# Calculated minimum direct gap and elastic constant C11 for a set of crystals of space group R3m

For 8 crystals of space group R3m, the minimum direct gap and elastic constant C11 were computed with PBEsol in the unnamed code. The table shows them.

<table>
<tr><th>crystal</th><th>minimum direct gap (eV)</th><th>C11 (GPa)</th></tr>
<tr><td>CsClO3</td><td>5.196</td><td>32.8</td></tr>
<tr><td>RbClO3</td><td>5.102</td><td>36.8</td></tr>
<tr><td>KClO3</td><td>5.001</td><td>38.6</td></tr>
<tr><td>ScAlSb2O6</td><td>3.178</td><td>207.7</td></tr>
<tr><td>Sc2AlIn2N5</td><td>2.216</td><td>389.9</td></tr>
<tr><td>ScInCdO4</td><td>1.273</td><td>211.0</td></tr>
<tr><td>ZrSn2N4</td><td>0.991</td><td>314.8</td></tr>
<tr><td>MgZn4O5</td><td>0.906</td><td>214.7</td></tr>
</table>

The minimum direct gap and the elastic constant C11 mostly run opposite: where the minimum direct gap is larger, the elastic constant C11 tends to be lower. Not every pair follows the tendency. Sc2AlIn2N5 has a larger minimum direct gap than MgZn4O5 (2.216 eV against 0.906 eV), yet its elastic constant C11 of 389.9 GPa is higher than the 214.7 GPa of MgZn4O5. The mean elastic constant C11 is 36.1 GPa for the 3 crystals that contain chlorine and 267.6 GPa for the remainder.